# Band gaps of crystals of space group Pmn2_1

In this section we compare 9 crystals of space group Pmn2_1. With B3LYP in VASP, we calculate their band gaps, which the table lists. The crystal structures come from an earlier relaxation with PBEsol. The mean atomic mass does not come from the calculations. It follows directly from the chemical formula.

```
crystal    mean atomic mass (u)  band gap (eV)
GaAgHg2S4                    88            1.6
FeTeSe                       87            1.8
GaCd2AgS4                    66            2.5
AlSbAsP                      64            0.0
AlInAsP                      62            2.1
InHO2                        37            4.0
GaHO2                        26            5.6
ScHO2                        19            6.6
AlHO2                        15            8.5
```

AlHO2 has the largest band gap in the table (8.5 eV), and AlSbAsP has the smallest band gap (0.0 eV). As a rule, the table shows a lower mean atomic mass for crystals whose band gap is larger.

The trend breaks for FeTeSe and AlSbAsP. Although the band gap of FeTeSe is larger (1.8 eV, compared with 0.0 eV for AlSbAsP), the mean atomic mass of FeTeSe is higher (87 u, compared with 64 u). The mean band gap is 6.2 eV for the 4 crystals that contain oxygen, compared with 1.6 eV for the rest of the table. Here only one element changes, each time to the one below it in the same group, and the band gap drops every time (AlHO2 8.5 eV, GaHO2 5.6 eV, InHO2 4.0 eV).